For 6 crystals of space group Pm-3n that contain tin, the lattice parameter a, formation energy and density were calculated with r2SCAN, using the unnamed code. The results are given in the following table. The mean atomic mass in the table is not a result of the calculations. It follows directly from the chemical formula.

| crystal | mean atomic mass (u) | a (Å) | formation energy (eV/atom) | density (g/cm³) |
|---|---|---|---|---|
| Re3Sn | 169.34 | 5.039 | 0.694 | 17.6 |
| Mo3Sn | 101.64 | 5.094 | 0.051 | 10.2 |
| Ta3Sn | 165.39 | 5.293 | -0.080 | 14.8 |
| V3Sn | 67.88 | 4.935 | -0.108 | 7.5 |
| Nb3Sn | 99.36 | 5.305 | -0.226 | 8.8 |
| Zr3Sn | 98.10 | 5.636 | -0.405 | 7.3 |

In general, the density is higher where the mean atomic mass is higher. Zr3Sn and V3Sn do not follow the tendency. The mean atomic mass is 98.10 u for Zr3Sn and 67.88 u for V3Sn, so higher for Zr3Sn, while the density of Zr3Sn (7.3 g/cm³) is lower than that of V3Sn (7.5 g/cm³).

Comparing Zr3Sn with V3Sn: the mean atomic mass is higher for Zr3Sn, but so is the volume per atom, 22.372 Å³ against 15.025 Å³. With density given by mass over volume per atom, the greater volume makes Zr3Sn the less dense of the two. The series V3Sn 7.5 g/cm³, Nb3Sn 8.8 g/cm³, Ta3Sn 14.8 g/cm³ replaces one element by the next heavier member of its group each time. The density increases at every step.